Here we look at 7 films that contain arsenic. Their ionisation energy and band gap were calculated with PBE+D3(BJ), using PySCF, and are given in the table. We did not relax the structures in this step. They had already been relaxed with PBE.

| crystal | crystal structure | film | ionisation energy (eV) | band gap (eV) |
|---|---|---|---|---|
| Al2GaAsP2(11-20) | P3m1 | 3.9 Å | 5.938 | 2.090 |
| In2SbAs(100) | Pmn2_1 | 9.1 Å | 4.658 | 0.769 |
| Al6As5P(010) | Cm | 18.1 Å | 5.256 | 1.044 |
| AlAs(10-10) | wurtzite | 3.5 Å | 5.524 | 2.537 |
| Al3SbAs2(010) | Imm2 | 18.8 Å | 4.896 | 0.596 |
| Al5SbAs3P(010) | Imm2 | 8.2 Å | 4.905 | 0.790 |
| Al5As4P(11-20) | R3m | 8.0 Å | 5.526 | 1.238 |

In general, the ionisation energy and the band gap go up together, although not in every case. Al2GaAsP2(11-20) and AlAs(10-10) depart from this pattern. The ionisation energy is higher for Al2GaAsP2(11-20) (5.938 eV) than for AlAs(10-10) (5.524 eV), yet the band gap of Al2GaAsP2(11-20), at 2.090 eV, is smaller than the 2.537 eV found for AlAs(10-10). For the 3 crystals in the table that contain antimony, the mean ionisation energy comes to 4.820 eV. For all the others it is 5.561 eV.